# Calculated Fermi velocity, shear modulus, Poisson's ratio and longitudinal speed of sound for crystals that contain zinc

Calculations with LDA in CP2K 2026.2 gave the Fermi velocity, shear modulus, Poisson's ratio and longitudinal speed of sound of 10 crystals that contain zinc shown in the table.

| crystal | structure | mean Fermi velocity (×10⁵ m/s) | shear modulus (GPa) | Poisson's ratio | longitudinal speed of sound (km/s) |
|---|---|---|---|---|---|
| ZnGeSe2 | R-3m | 6.23 | 35.40 | 0.302 | 4.44 |
| ZnSnTeSe | P4/mmm | 7.36 | 28.37 | 0.301 | 3.85 |
| TiZn3 | Cu3Au type | 3.71 | 53.67 | 0.317 | 5.23 |
| YZn | CsCl type | 2.77 | 35.32 | 0.288 | 4.41 |
| ZnAg | WC type | 11.74 | 37.86 | 0.360 | 4.24 |
| Zn2Ge | antifluorite | 10.69 | 13.25 | 0.420 | 3.79 |
| ZnNi3 | Cu3Au type | 2.46 | 77.03 | 0.346 | 5.87 |
| ZnNiSn2 | P-3m1 | 9.12 | 42.18 | 0.307 | 4.28 |
| ZnGeTe2 | R-3m | 8.04 | 28.94 | 0.300 | 3.84 |
| ZrZn3 | Cu3Au type | 4.37 | 55.45 | 0.301 | 5.04 |

The data show a general tendency for longitudinal speed of sound to fall as Fermi velocity rises. One exception: Fermi velocity is 11.74 ×10⁵ m/s for ZnAg and 8.04 ×10⁵ m/s for ZnGeTe2, while longitudinal speed of sound is 4.24 km/s for ZnAg and 3.84 km/s for ZnGeTe2, so the longitudinal speed of sound of ZnAg is higher despite its higher Fermi velocity. Fermi velocity: maximum 11.74 ×10⁵ m/s for ZnAg, minimum 2.46 ×10⁵ m/s for ZnNi3.